Results for crystals that contain nickel: maximum atomic spin moment and formation energy

The table lists the maximum atomic spin moment and formation energy of 18 crystals that contain nickel, calculated with PBE+U in VASP 6.6.1.

\begin{tabular}{lrr}
\hline
crystal & max. spin moment of an atom (μB) & formation energy (eV/atom) \\
\hline
GdNi2Si3 (I4/mmm) & 6.9 & -0.67 \\
EuNi5AsP2 (Cmcm) & 6.7 & -0.68 \\
Cs2Ni2O3 (P2\_1/c) & 1.6 & -1.05 \\
Na4Ni2O5 (Fddd) & 1.1 & -1.36 \\
NiPbAsO4 (P-1) & 1.1 & -1.38 \\
Li3Ni4CuO8 (C2/m) & 1.7 & -1.41 \\
SrVNi3O8 (R-3m) & 1.3 & -1.66 \\
KBa2Ni3O6 (Fmmm) & 1.0 & -1.70 \\
ScNi2BiO6 (C2) & 1.8 & -1.84 \\
Al2Ni2Bi2O9 (Pbam) & 1.3 & -2.00 \\
Cr2NiO4 (I4\_1md) & 2.9 & -2.04 \\
V4Ni3O6F6 (C2) & 1.9 & -2.15 \\
V2Ni2O3F9 (C2) & 1.9 & -2.35 \\
MnNiCuF6 (P4\_2nm) & 4.6 & -2.36 \\
Ta2Ni2O7 (Ima2) & 1.8 & -2.44 \\
Cs3Co2NiF9 (Cm) & 2.8 & -2.64 \\
Zr2NiAgF11 (C2/m) & 1.9 & -3.38 \\
KZrNiF7 (Cmcm) & 1.9 & -3.40 \\
\hline
\end{tabular}

With -0.67 eV/atom, GdNi2Si3 showed the highest formation energy of all entries. At the other end, the formation energy of KZrNiF7 was -3.40 eV/atom. The data gave no indication that the formation energy and the maximum atomic spin moment were related. For the 6 crystals that contain fluorine, the formation energy averaged -2.71 eV/atom. The other crystals averaged -1.52 eV/atom. The crystals V2Ni2O3F9 and MnNiCuF6 had nearly the same formation energy (-2.35 eV/atom and -2.36 eV/atom) but clearly different values of maximum atomic spin moment (1.9 μB and 4.6 μB).